The table lists volume per atom and maximum atomic spin moment for 7 crystals of space group P31m, calculated with PBEsol in the unnamed plane-wave code.

```
crystal      volume per atom (Å³)  max. spin moment of an atom (μB)
Fe3Co3Ni2Pd                 11.22                             2.509
Fe3Co3NiPd2                 11.79                             2.615
MgCd3Co2O6                  13.65                             2.320
MgCd3Cu2O6                  13.67                             0.576
Eu3Zn6AsP5                  19.13                             6.680
Eu3Zn6As5P                  20.44                             6.714
Y3Ti5CdSi6                  20.46                             0.534
```

No consistent trend links volume per atom and maximum atomic spin moment in these data. For Eu3Zn6As5P, the volume per atom is 20.44 Å³ and the maximum atomic spin moment is 6.714 μB. For Y3Ti5CdSi6, they are 20.46 Å³ and 0.534 μB. The volumes per atom nearly agree, while the maximum atomic spin moments do not.